I ran PET-MAD-S 1.6+D3(BJ) calculations in UPET for 8 crystals that contain selenium, and the table gives the resulting mean nearest-neighbour distances. I took the mean atomic mass directly from the formula, as it did not come out of the calculations.

```
crystal        structure  mean atomic mass (u)  mean nearest-neighbour distance (Å)
BiSe               P-3m1                   144                                2.921
Hf5Se8S2           P-3m1                   106                                2.631
Zn3Cd2Te4Se          R3m                   101                                2.634
In8Te3Se3S2         P3m1                   100                                2.686
ZrHf3Se4S4            Pm                    89                                2.583
CaMgZn2Sn2Se8         C2                    76                                2.505
ZnCu2SnSe3S           P1                    73                                2.350
Li3LaSeC            P3m1                    42                                2.362
```

There was a general tendency for a higher mean atomic mass to go with a larger mean nearest-neighbour distance. One exception was Hf5Se8S2: its mean atomic mass was higher than that of In8Te3Se3S2 (106 u against 100 u), yet its mean nearest-neighbour distance was smaller (2.631 Å against 2.686 Å). Some of these crystals exist only on paper, and calculations like these did not tell whether all of them can be made.